Table of volume per atom, Debye temperature, minimum optical phonon frequency and Poisson's ratio for crystals of space group P4mm

Here you'll find 8 crystals of space group P4mm. For each, the volume per atom, Debye temperature, minimum optical phonon frequency and Poisson's ratio were calculated with MACE-MPA-0 in MACE 0.3.16.

| crystal | volume per atom (Å³) | elastic Debye temperature (K) | min. optical phonon at Γ (cm⁻¹) | Poisson's ratio |
|---|---|---|---|---|
| Th2AsIO2 | 21.1 | 279.10 | 61 | 0.2874 |
| Ta4CBr | 17.0 | 241.86 | 39 | 0.3256 |
| TiIrRuW | 15.0 | 268.34 | 71 | 0.3806 |
| NbAlCoRh | 14.0 | 444.05 | 114 | 0.3133 |
| TiAlCu2 | 14.0 | 405.19 | 154 | 0.3216 |
| CaNbNO2 | 13.9 | 452.99 | 131 | 0.3036 |
| Fe2Co3Pt3 | 13.3 | 367.97 | 88 | 0.3133 |
| Fe2CoPt | 12.9 | 365.60 | 44 | 0.3256 |

The highest Debye temperature in the table belongs to CaNbNO2, at 452.99 K, and the lowest Debye temperature belongs to Ta4CBr, at 241.86 K. There is a general tendency here: the minimum optical phonon frequency is mostly higher where the Debye temperature is higher. Fe2CoPt and TiIrRuW go against the trend. With 365.60 K against 268.34 K, Fe2CoPt has the higher Debye temperature, yet its minimum optical phonon frequency of 44 cm⁻¹ is lower than the 71 cm⁻¹ of TiIrRuW.